Table of formation energy and band gap for crystals of space group C2/m that contain oxygen

This exercise uses 12 crystals of space group C2/m that contain oxygen. Their formation energy and band gap come from calculations with PBE in CP2K. The mean atomic mass was worked out from the formula. It is not a result of the calculations.

```json
[
  {"crystal": "Li2CO3", "mean atomic mass (u)": 12, "formation energy (eV/atom)": -1.80, "band gap (eV)": 4.495},
  {"crystal": "Sr2MgB2O6", "mean atomic mass (u)": 29, "formation energy (eV/atom)": -2.78, "band gap (eV)": 4.593},
  {"crystal": "Sc4GeO8", "mean atomic mass (u)": 29, "formation energy (eV/atom)": -3.01, "band gap (eV)": 3.167},
  {"crystal": "Mg4HfSiO8", "mean atomic mass (u)": 31, "formation energy (eV/atom)": -2.78, "band gap (eV)": 3.240},
  {"crystal": "MgZnGeO4", "mean atomic mass (u)": 32, "formation energy (eV/atom)": -1.77, "band gap (eV)": 2.051},
  {"crystal": "Na2CrInO4", "mean atomic mass (u)": 35, "formation energy (eV/atom)": -1.74, "band gap (eV)": 1.293},
  {"crystal": "NaCo2AgO4", "mean atomic mass (u)": 39, "formation energy (eV/atom)": -0.95, "band gap (eV)": 0.471},
  {"crystal": "Sr2ZrNbO6", "mean atomic mass (u)": 46, "formation energy (eV/atom)": -3.03, "band gap (eV)": 0.000},
  {"crystal": "Ca2HfRuO6", "mean atomic mass (u)": 46, "formation energy (eV/atom)": -2.59, "band gap (eV)": 0.000},
  {"crystal": "MgMoPb2O6", "mean atomic mass (u)": 63, "formation energy (eV/atom)": -1.80, "band gap (eV)": 1.377},
  {"crystal": "LaLuCu2O4", "mean atomic mass (u)": 63, "formation energy (eV/atom)": -2.28, "band gap (eV)": 2.453},
  {"crystal": "HfWO4", "mean atomic mass (u)": 71, "formation energy (eV/atom)": -2.59, "band gap (eV)": 0.000}
]
```

Sort the crystals by band gap. The mean atomic mass then mostly falls. So a larger band gap tends to mean a lower mean atomic mass. LaLuCu2O4 has a larger band gap than NaCo2AgO4 (2.453 eV against 0.471 eV). Yet its mean atomic mass is higher: 63 u against 39 u. Likewise, MgMoPb2O6 does not follow the trend when set beside Sr2ZrNbO6. It has a larger band gap (1.377 eV against 0.000 eV). Yet its mean atomic mass is higher (63 u against 46 u).

Whether all of these crystals can be made is not shown by calculations of this kind. Some exist only on paper.